Lattice parameter a, shear modulus and elastic constant C11 of crystals of the CsCl type

The table below lists the lattice parameter a, shear modulus and elastic constant C11 of 12 crystals of the CsCl type, all calculated with PET-OMAD-S in UPET 0.3.1.

```
crystal   a (Å)  shear modulus (GPa)  C11 (GPa)
TaMo     3.1950                53.22      315.0
LuPd     3.3952                34.57      144.9
TiCu     3.0358                19.88      131.3
ScPd     3.2650                36.48      146.0
GaNi     2.8755                28.45      155.9
MgHg     3.4351                15.02       63.4
RuGe     2.9968                84.87      378.2
TiNi     2.9700                30.17      178.1
FeSi     2.7327               125.19      383.3
BaZn     3.9966                15.45       39.7
NbMo     3.1940                56.79      320.1
VMo      3.0363                50.91      340.1
```

FeSi tops the list for shear modulus with 125.19 GPa, while MgHg comes last with 15.02 GPa. As a rule, shear modulus and elastic constant C11 rise together in this table. LuPd and GaNi go against this tendency. LuPd has the higher shear modulus (34.57 GPa against 28.45 GPa), yet its elastic constant C11 is lower than that of GaNi: 144.9 GPa compared with 155.9 GPa. Along VMo 50.91 GPa, NbMo 56.79 GPa, TaMo 53.22 GPa, with a single element moving down its group, the shear modulus shifts back and forth rather than in one direction.